For 11 crystals that contain yttrium, the table gives band gap, mean nearest-neighbour distance and density. The values come from RPBE calculations that I run in Quantum ESPRESSO. No calculation goes into the mean atomic mass. The formula fixes it.

| crystal | structure | band gap (eV) | mean nearest-neighbour distance (Å) | density (g/cm³) | mean atomic mass (u) |
|---|---|---|---|---|---|
| YAlO3 | R-3c | 5.1 | 1.9907 | 5.13 | 33 |
| NaYO2 | I4_1/amd | 4.3 | 2.3144 | 4.19 | 36 |
| YScAl2O6 | R32 | 4.0 | 1.9636 | 4.58 | 28 |
| YTaO4 | P-4m2 | 2.5 | 2.1026 | 7.75 | 56 |
| YAlN2 | P3m1 | 1.8 | 2.0019 | 4.06 | 36 |
| Y2Mg3As4 | P-43m | 1.4 | 2.7714 | 3.37 | 61 |
| YAl2InN4 | P-42m | 1.3 | 2.0242 | 4.70 | 39 |
| Y2TeO2 | I4/mmm | 1.1 | 2.5082 | 5.62 | 67 |
| YAlN2 | R-3m | 0.8 | 2.2324 | 5.07 | 36 |
| YScN2 | P4/mmm | 0.2 | 2.3744 | 4.99 | 40 |
| YPt2 | cubic Laves | 0.0 | 2.8937 | 13.73 | 160 |

The mean nearest-neighbour distance is largest for YPt2, at 2.8937 Å, and smallest for YScAl2O6, at 1.9636 Å. I see a tendency for the mean atomic mass to be higher in crystals whose mean nearest-neighbour distance is larger. NaYO2 and YTaO4 go against this: NaYO2 has the larger mean nearest-neighbour distance (2.3144 Å against 2.1026 Å), yet its mean atomic mass is lower, 36 u against 56 u.